Listed here are 10 carbon vacancies with their maximum shift of a host atom, defect formation energy and outward shift of the neighbours. The values come from calculations with PET-MAD-S 1.6, run in UPET.

| crystal | crystal structure | defect | max. shift of a host atom (Å) | defect formation energy (eV) | mean outward shift of neighbours (Å) |
|---|---|---|---|---|---|
| HfSi4C5 | I-4 | C vacancy (next to 4 Si), cell of 39 atoms | 0.107 | 3.6 | 0.1 |
| Si2GeC | P-4m2 | C vacancy, cell of 31 atoms | 0.270 | 1.2 | -0.1 |
| HfTaC2 | P4/mmm | C vacancy (next to 4 Hf and 2 Ta), cell of 31 atoms | 0.138 | 1.3 | 0.1 |
| GeSn3C2 | I-4m2 | C vacancy, cell of 29 atoms | 0.573 | -0.9 | 0.0 |
| Ti8C5 | R-3m | C vacancy (site 3 of 3), cell of 25 atoms | 0.070 | -0.2 | 0.1 |
| Hf3Nb2C5 | R-3m | C vacancy (site 2 of 3), cell of 29 atoms | 0.097 | 1.5 | 0.1 |
| Si6GeC5 | Pmm2 | C vacancy (site 3 of 3), cell of 47 atoms | 0.271 | 4.6 | -0.1 |
| TiC | R-3m | C vacancy, +3% biaxial strain in the (111) plane, cell of 31 atoms | 0.128 | 0.6 | 0.1 |
| SiC2 | P3m1 | C vacancy (site 1 of 4), −1.2% biaxial strain in the (0001) plane, cell of 23 atoms | 0.269 | 2.2 | 0.2 |
| HfTa4C5 | R-3m | C vacancy (site 1 of 3), cell of 39 atoms | 0.054 | 1.3 | 0.0 |

In this set the defect formation energy is highest for the C vacancy in Si6GeC5 (4.6 eV) and lowest for the C vacancy in GeSn3C2 (-0.9 eV). The outward shift of the neighbours gives little guide to the defect formation energy here. Among the 4 crystals that contain silicon, the defect formation energy averages 2.9 eV. The remaining crystals average 0.6 eV.

Defect energies are given for neutral defects, with atoms exchanged with the pure elements.